Crystals that contain germanium: mean nearest-neighbour distances

Below are 10 crystals that contain germanium with their mean nearest-neighbour distances. The values come from r2SCAN+D3(BJ) calculations run in the unnamed code. The mean atomic mass is given for reference. It is derived from the formula, not computed. Calculations of this kind do not show whether all of these crystals can be made. Some of them exist only on paper.

\begin{tabular}{lrrr}
\hline
crystal & structure & mean atomic mass (u) & mean nearest-neighbour distance (Å) \\
\hline
MgGeO3 & R-3 & 29 & 1.89 \\
TiNbSi3Ge & C2 & 50 & 2.55 \\
Ti3GeC2 & P6\_3/mmc & 40 & 2.20 \\
MgGeP2 & I-42d & 40 & 2.37 \\
Zn2SiGeAs4 & I-4 & 66 & 2.39 \\
SrGeO3 & cubic perovskite & 42 & 2.05 \\
Ga2SiGeO7 & Cm & 32 & 1.71 \\
Li4MgZnSiGeO8 & Pm & 22 & 1.78 \\
GeSnSe2S2 & P3m1 & 69 & 2.55 \\
GeO2 & P6\_3/mmc & 35 & 1.71 \\
\hline
\end{tabular}

MgGeP2 and Zn2SiGeAs4 have nearly the same mean nearest-neighbour distance, 2.37 Å and 2.39 Å, but clearly different mean atomic masses: 40 u and 66 u. The mean atomic mass mostly follows the mean nearest-neighbour distance. A larger mean nearest-neighbour distance usually comes with a higher mean atomic mass. Not every crystal fits. MgGeO3 has the larger mean nearest-neighbour distance (1.89 Å, against 1.71 Å for GeO2) but the lower mean atomic mass (29 u, against 35 u).